**Calculated density of states near the Fermi level, density and Fermi velocity of crystals of space group P3m1**

Listed here are 8 crystals of space group P3m1 with their density of states near the Fermi level, density and Fermi velocity. I obtained every value from PBE calculations run in CP2K 2026.2.

```
crystal  DOS within 0.2 eV of the Fermi level (states/eV per atom)  density (g/cm³)  mean Fermi velocity (×10⁵ m/s)
ZrNbCN                                                        0.20            7.375                           4.786
ZrNbSi                                                        0.66            6.000                           4.255
BSbP2                                                         0.29            4.026                           3.975
CdGeBiN                                                       0.17            6.932                           3.564
HfMoCN                                                        0.36           11.167                           3.511
TaNbN2                                                        0.25            9.493                           3.506
YAgTeO                                                        0.32            5.982                           2.826
TiMoC                                                         0.63            6.785                           2.014
```

The density and the density of states near the Fermi level do not follow each other in any clear way here. HfMoCN has the highest density in the table, at 11.167 g/cm³, and BSbP2 the lowest, at 4.026 g/cm³.

Volumes from PBE are usually slightly larger than measured ones, which makes the densities slightly too low.